**Calculated band gap and mean nearest-neighbour distance of films with (110) faces that contain fluorine**

Calculations with PBEsol in GPAW gave the band gap and mean nearest-neighbour distance of 9 films with (110) faces that contain fluorine, which the table reports.

```
crystal	crystal structure	film	band gap (eV)	mean nearest-neighbour distance (Å)
LaVN2F2(110)	Imma	8.0 Å	1.513	1.872
PdF4(110)	I4_1md	9.3 Å	0.000	1.892
NaTlGeF6(110)	F-43m	8.8 Å	5.155	1.960
Cs2SiF6(110)	Fm-3m	12.5 Å	6.558	2.017
NaF(110)	rock salt	9.8 Å	4.972	2.263
Cs2WCl4F2(110)	–	7 Å, F at the surface	0.000	2.420
CsBrF(110)	I4/mmm	12.1 Å	2.626	2.571
KF(110)	rock salt	9.4 Å	4.764	2.574
CsF(110)	rock salt	17.1 Å	4.464	2.884
```

No consistent trend connects the band gap with the mean nearest-neighbour distance here.